For 6 crystals of space group F-43m, the net spin moment per atom and lattice parameter a were calculated with VASP 6.6.1 at the rVV10 level. The results are given in the table.

| crystal | net moment per atom (μB) | a (Å) |
|---|---|---|
| BaCaAlRuO6 | 0.30 | 7.84 |
| BaCaInRuO6 | 0.30 | 8.21 |
| BaCaGaRuO6 | 0.30 | 7.96 |
| MnCoNiSi | 1.14 | 5.69 |
| MnCoNiSn | 1.25 | 6.07 |
| MnCoNiPb | 1.30 | 6.20 |

- A larger net spin moment per atom is, in most cases, accompanied by a smaller lattice parameter a.
- A departure from this tendency is seen for MnCoNiPb and MnCoNiSi. Although the net spin moment per atom of MnCoNiPb (1.30 μB) is larger than that of MnCoNiSi (1.14 μB), its lattice parameter a is larger, at 6.20 Å against 5.69 Å.
- Of all entries, BaCaInRuO6 has the largest lattice parameter a and MnCoNiSi the smallest, with 8.21 Å and 5.69 Å respectively.
- In the series BaCaAlRuO6 7.84 Å, BaCaGaRuO6 7.96 Å, BaCaInRuO6 8.21 Å, where a single element is replaced by the next element down its group, the lattice parameter a rises at each step.
- Averaged over the 3 crystals that contain calcium, the lattice parameter a is 8.00 Å. For the remaining crystals, the average is 5.99 Å.

Whether all of these crystals can be made is not shown by calculations of this kind, and some of them exist only on paper.